### Exercise on nitrogen vacancies in crystals that contain nitrogen: maximum shift of a host atom and density of states near the Fermi level

Using the unnamed code at the PBEsol level, we computed the maximum shift of a host atom and density of states near the Fermi level of 13 nitrogen vacancies in crystals that contain nitrogen. The table collects these results.

| crystal | crystal structure | defect | max. shift of a host atom (Å) | DOS within 0.4 eV of the Fermi level (states/eV per atom) |
|---|---|---|---|---|
| Ta3Nb5N8 | Pm | N vacancy (site 3 of 4), cell of 31 atoms | 0.04 | 0.277 |
| Hf4TiN5 | I4/mmm | N vacancy (next to 6 Hf), cell of 49 atoms | 0.05 | 0.341 |
| HfTi4N5 | R-3m | N vacancy (site 2 of 3), cell of 39 atoms | 0.07 | 0.394 |
| ZrHf7CN7 | Cm | N vacancy (site 5 of 7), cell of 31 atoms | 0.07 | 0.278 |
| Hf4N3 | I4/mmm | N vacancy (site 1 of 2), cell of 34 atoms | 0.07 | 0.439 |
| Hf2Ti3C2N3 | R3m | N vacancy (site 3 of 3), cell of 39 atoms | 0.08 | 0.312 |
| Zr3InN2 | P6_3/mmc | N vacancy, cell of 35 atoms | 0.08 | 0.489 |
| Ta5NbN6 | Pm | N vacancy (site 1 of 6), cell of 23 atoms | 0.09 | 0.228 |
| MgHf3N4 | Pm-3m | N vacancy (next to 4 Hf and 2 Mg), cell of 31 atoms | 0.09 | 0.190 |
| TiN | I4/mmm | N vacancy, +0.75% biaxial strain in the (001) plane, cell of 53 atoms | 0.10 | 0.425 |
| Zr8C3N5 | Cm | N vacancy (site 5 of 5), cell of 31 atoms | 0.10 | 0.269 |
| Zr2HfTiN4 | P2/m | N vacancy (next to 1 Hf, 2 Ti and 3 Zr), cell of 31 atoms | 0.12 | 0.357 |
| Ta4N5 | I4/m | N vacancy (5-fold site), cell of 35 atoms | 0.12 | 0.244 |

We looked for a link between the density of states near the Fermi level and the maximum shift of a host atom in this table and found none that is clear. The 3 crystals that contain tantalum have a mean density of states near the Fermi level of 0.250 states/eV per atom, the others one of 0.349 states/eV per atom.